The table lists the volume per atom, effective electron mass and effective hole mass of 11 crystals that contain gallium. All values were calculated with r2SCAN in GPAW 26.7.0.

```
crystal        structure  volume per atom (Å³)  electron mass (mₑ)  hole mass (mₑ)
CaGaGeH             P3m1                17.586                0.28            0.27
Al3GaSbAs3          Amm2                24.500                0.09            0.22
AlGa4As5            Imm2                22.910                0.07            0.15
Al3GaSb2As2           Pm                25.942                0.12            0.22
Ga4InN5              I-4                12.369                0.14            0.32
ZnGa2Se4             I-4                24.148                0.17            0.35
ScAl2GaN4          P-42m                11.710                0.31            2.46
GaSb         zinc blende                28.686                0.03            0.06
AgGaS2             I-42d                21.710                0.17            0.53
AlGa3P3N             R3m                17.868                0.22            0.27
GaBSbAs              R3m                20.478                0.30            0.16
```

The largest volume per atom belongs to GaSb (28.686 Å³). The smallest volume per atom belongs to ScAl2GaN4 (11.710 Å³). The table shows a trend. Where the effective electron mass is larger, the volume per atom is mostly smaller. One exception is GaBSbAs. It has a larger effective electron mass than Ga4InN5 (0.30 mₑ against 0.14 mₑ), but its volume per atom is larger (20.478 Å³ against 12.369 Å³). Of the crystals listed, 3 contain nitrogen. On average their volume per atom is 13.982 Å³. The other crystals average 23.245 Å³.